# Calculated effective hole mass, effective electron mass and band gap for crystals of space group P-3m1

For 7 crystals of space group P-3m1, we calculated the effective hole mass, effective electron mass and band gap with PW91, running FLEUR. Here is what came out. Before these calculations, we relaxed all structures with PBEsol. We did not calculate the mean atomic mass. It is simply worked out from the formula. With PW91, calculated band gaps tend to come out smaller than measured ones.

| crystal | hole mass (mₑ) | electron mass (mₑ) | band gap (eV) | mean atomic mass (u) |
|---|---|---|---|---|
| KTlCl2 | 1.23 | 0.448 | 3.69 | 79 |
| LuScGa2O6 | 1.17 | 0.353 | 2.68 | 46 |
| KTlI2 | 1.09 | 0.357 | 2.90 | 124 |
| KTlBr2 | 1.06 | 0.383 | 3.19 | 101 |
| MgAl2C2 | 0.62 | 0.363 | 1.76 | 20 |
| YInN2 | 0.45 | 0.310 | 0.83 | 58 |
| YGaN2 | 0.44 | 0.245 | 0.36 | 47 |

On the whole, the band gap follows the effective hole mass upward, although some crystals may not fit the trend. A case that breaks the pattern is LuScGa2O6 next to KTlBr2. Its effective hole mass is larger, 1.17 mₑ compared with 1.06 mₑ, and still its band gap is smaller, 2.68 eV compared with 3.19 eV. In the series KTlCl2 1.23 mₑ, KTlBr2 1.06 mₑ, KTlI2 1.09 mₑ, the steps down the group do not push the effective hole mass consistently one way.